Here are 13 point defects in crystals that contain tantalum with their outward shift of the neighbours, maximum shift of a host atom and defect formation energy, all calculated with PET-MAD-S 1.6 in UPET.

```
crystal    crystal structure                                                             defect  mean outward shift of neighbours (Å)  max. shift of a host atom (Å)  defect formation energy (eV)
TiTaCN                   R3m                                        C vacancy, cell of 27 atoms                                 0.070                          0.108                           1.2
Ta2Mo2CN3               P3m1                         Ta vacancy (next to 6 N), cell of 31 atoms                                 0.104                          0.140                           3.1
LiTa2S4                    –                   S vacancy (6-fold site), sheet, cell of 27 atoms                                 0.100                          0.165                           4.4
ZrTa3Si2              Pmc2_1  Zr-on-Ta antisite (next to 4 Si, 7 Ta and 4 Zr), cell of 24 atoms                                 0.017                          0.054                          -0.2
TaSeS                      –                                 S vacancy, sheet, cell of 35 atoms                                 0.277                          0.846                           3.0
Ta3Ag                  Pm-3n                                Ta-on-Ag antisite, cell of 32 atoms                                -0.010                          0.015                          -1.5
TaW2CN2                 P3m1                 N vacancy (next to 3 Ta and 3 W), cell of 23 atoms                                 0.004                          0.053                           2.1
TiTaWN3                  P-6                                 W-on-Ta antisite, cell of 36 atoms                                -0.019                          0.024                           1.6
Ta2NbIr              Heusler                                       Ir vacancy, cell of 31 atoms                                -0.027                          0.027                           4.6
Ta4N5                   I4/m                          N vacancy (5-fold site), cell of 35 atoms                                -0.025                          0.127                           0.1
TaNbC2                 P-6m2                                Ta-on-Nb antisite, cell of 32 atoms                                -0.011                          0.012                          -0.1
Ta3NbC4                 Pmmm                  Nb-on-Ta antisite (site 1 of 2), cell of 32 atoms                                 0.022                          0.024                           0.0
TaC                  WC type                                       Ta vacancy, cell of 35 atoms                                 0.217                          0.646                           3.8
```

The maximum shift of a host atom is largest for the S vacancy in TaSeS, at 0.846 Å, and smallest for the Ta-on-Nb antisite in TaNbC2, at 0.012 Å. The outward shift of the neighbours and the maximum shift of a host atom mostly go together. A larger outward shift of the neighbours usually comes with a larger maximum shift of a host atom. Against this tendency, the Nb-on-Ta antisite in Ta3NbC4 has a larger outward shift of the neighbours than the N vacancy in Ta4N5 (0.022 Å against -0.025 Å) and yet a smaller maximum shift of a host atom (0.024 Å against 0.127 Å). I find the same kind of exception when I compare the Ta-on-Ag antisite in Ta3Ag with the Ir vacancy in Ta2NbIr. With -0.010 Å against -0.027 Å, the Ta-on-Ag antisite in Ta3Ag has the larger outward shift of the neighbours, and still its maximum shift of a host atom is smaller: 0.015 Å, where the Ir vacancy in Ta2NbIr gives 0.027 Å.

All defects here are neutral. Their energies assume that atoms are exchanged with the pure elements.